Computed maximum gap near the Fermi level, change in volume per atom and distance to the site's neighbours for point defects in crystals that contain titanium

The maximum gap near the Fermi level, change in volume per atom and distance to the site's neighbours of 7 point defects in crystals that contain titanium were calculated with PBEsol in GPAW, and the results are collected in the following table.

```
crystal   crystal structure                      defect  max. gap near the Fermi level (eV)  change in volume (%)  mean distance to neighbours (Å)
TiSi3C4               P-4m2  Hf-doped, cell of 32 atoms                               0.860                  1.43                            2.115
BaTiO3                 P4mm                      25% Mg                               2.436                  1.62                            2.101
HfTiO4             P2_12_12                     12.5% F                               2.962                  2.67                            2.190
Mg2Ti3O8             P6_3mc  Ag-doped, cell of 26 atoms                               1.497                  3.02                            2.115
TiGe3O8                C2/m                     4.17% N                               0.805                  0.58                            1.944
SrTiO3     cubic perovskite                    14.3% In                               2.339                  3.11                            2.089
TiC             zinc blende  As-doped, cell of 32 atoms                               0.245                  3.26                            2.444
```

Distance to the site's neighbours and maximum gap near the Fermi level do not appear to be related in any clear way here.